This exercise uses calculated data for 9 point defects in crystals that contain germanium. The table gives maximum gap near the Fermi level and maximum atomic spin moment, obtained with LDA in GPAW. The crystal structures were relaxed beforehand with r2SCAN.

| crystal | crystal structure | defect | max. gap near the Fermi level (eV) | max. spin moment of an atom (μB) |
|---|---|---|---|---|
| Hf2SiGeO8 | I-4 | La-doped, cell of 24 atoms | 4.03 | 0.121 |
| HfGeO4 | I4_1/a | Ge vacancy, cell of 23 atoms | 3.50 | 0.441 |
| SiGeO4 | Pnc2 | Si vacancy, cell of 23 atoms | 3.12 | 0.365 |
| Mg2SiGeN4 | I-4 | Si vacancy, cell of 39 atoms | 2.44 | 0.284 |
| Si5GeN8 | I-4 | Bi-doped, cell of 56 atoms | 2.00 | 0.134 |
| Si3Ge3N8 | R3 | Sb-doped, cell of 28 atoms | 1.36 | 0.162 |
| SiGe2Sn3N8 | Pm | 16.7% V | 1.20 | 0.771 |
| GeO2 | Pbcn | N-doped, cell of 24 atoms | 0.98 | 0.297 |
| Mg2Ge | antifluorite | Mg vacancy, cell of 23 atoms | 0.24 | 0.000 |

- The maximum gap near the Fermi level ranges from 0.24 eV for the Mg vacancy in Mg2Ge to 4.03 eV for La-doped Hf2SiGeO8. So La-doped Hf2SiGeO8 has the largest value, and the Mg vacancy in Mg2Ge has the smallest.
- Now we compare the maximum atomic spin moment with the maximum gap near the Fermi level. In this table, no clear relation between them can be seen.
- Some crystals here contain oxygen, namely 4 of them. Their maximum gap near the Fermi level averages 2.91 eV. The rest average 1.45 eV.